Net spin moments per atom for a set of crystals that contain copper

This table contains 10 crystals that contain copper. Their net spin moments per atom were computed with HSE03 in the unnamed code. The geometries were taken from an earlier relaxation with PBEsol. The mean atomic mass listed in the table is obtained from the formula alone.

```json
[
  {"crystal": "Mg5Cu2O7 (C2/m)", "mean atomic mass (u)": 25.76, "net moment per atom (μB)": 0.14},
  {"crystal": "MgCuO2 (R-3m)", "mean atomic mass (u)": 29.96, "net moment per atom (μB)": 0.25},
  {"crystal": "Mg3Zn2CuO6 (P3m1)", "mean atomic mass (u)": 30.27, "net moment per atom (μB)": 0.08},
  {"crystal": "MgZnCuO3 (P3m1)", "mean atomic mass (u)": 33.54, "net moment per atom (μB)": 0.17},
  {"crystal": "ZnCuO2 (P-4m2)", "mean atomic mass (u)": 40.23, "net moment per atom (μB)": 0.25},
  {"crystal": "VCuCl2F (P2/m)", "mean atomic mass (u)": 40.88, "net moment per atom (μB)": 0.00},
  {"crystal": "InCuSn2O6 (Pmm2)", "mean atomic mass (u)": 51.18, "net moment per atom (μB)": 0.01},
  {"crystal": "VCuBr2F (P2/m)", "mean atomic mass (u)": 58.66, "net moment per atom (μB)": 0.00},
  {"crystal": "FeCu2SnSe4 (I-42m)", "mean atomic mass (u)": 77.19, "net moment per atom (μB)": 0.00},
  {"crystal": "VCuI2F (P2/m)", "mean atomic mass (u)": 77.46, "net moment per atom (μB)": 0.00}
]
```

- MgCuO2 and Mg3Zn2CuO6 are nearly alike in mean atomic mass (29.96 u and 30.27 u) yet differ clearly in net spin moment per atom (0.25 μB and 0.08 μB).
- A higher mean atomic mass is in general accompanied by a smaller net spin moment per atom.
- An exception is formed by ZnCuO2 and Mg5Cu2O7: ZnCuO2 has the higher mean atomic mass (40.23 u against 25.76 u), yet its net spin moment per atom is larger (0.25 μB against 0.14 μB).
- Crystals that contain oxygen, 6 in number, average 0.15 μB in net spin moment per atom, while the remaining crystals average 0.00 μB.